# Calculated density, elastic constant C12 and elastic constant C13 for crystals that contain sulfur

The table lists density, elastic constant C12 and elastic constant C13 for 9 crystals that contain sulfur. All values were calculated at the PBE+D3(BJ) level with the unnamed code.

| crystal | density (g/cm³) | C12 (GPa) | C13 (GPa) |
|---|---|---|---|
| NbWTeS3 (P3m1) | 7.20 | 91.3 | 23 |
| ReTeS (P-6m2) | 9.49 | 68.3 | 21 |
| TiTeS (P6_3mc) | 5.15 | 43.1 | 16 |
| LiTi3S6 (P-3m1) | 3.38 | 32.6 | 15 |
| Sn2Se3S (P3m1) | 5.65 | 29.5 | 17 |
| GaS (P6_3/mmc) | 3.92 | 28.4 | 10 |
| ZrHf4Ti3S16 (P-3m1) | 4.95 | 27.3 | 9 |
| VSeS (P3m1) | 5.16 | 12.4 | 12 |
| SiGeS4 (P-4m2) | 2.98 | -5.7 | 11 |

Where the elastic constant C13 is higher, the elastic constant C12 is usually higher too. An example against the trend: VSeS has an elastic constant C13 of 12 GPa, GaS one of 10 GPa. The elastic constant C12 of VSeS is 12.4 GPa, which is lower than 28.4 GPa for GaS. The tendency also fails for SiGeS4 and ZrHf4Ti3S16. SiGeS4 has a higher elastic constant C13 than ZrHf4Ti3S16 (11 GPa vs. 9 GPa). Its elastic constant C12, however, is lower than that of ZrHf4Ti3S16 (-5.7 GPa vs. 27.3 GPa). NbWTeS3 has the highest elastic constant C13 here (23 GPa). ZrHf4Ti3S16 has the lowest (9 GPa). The mean elastic constant C13 is 20 GPa for the 3 crystals that contain tellurium. It is 12 GPa for all other entries.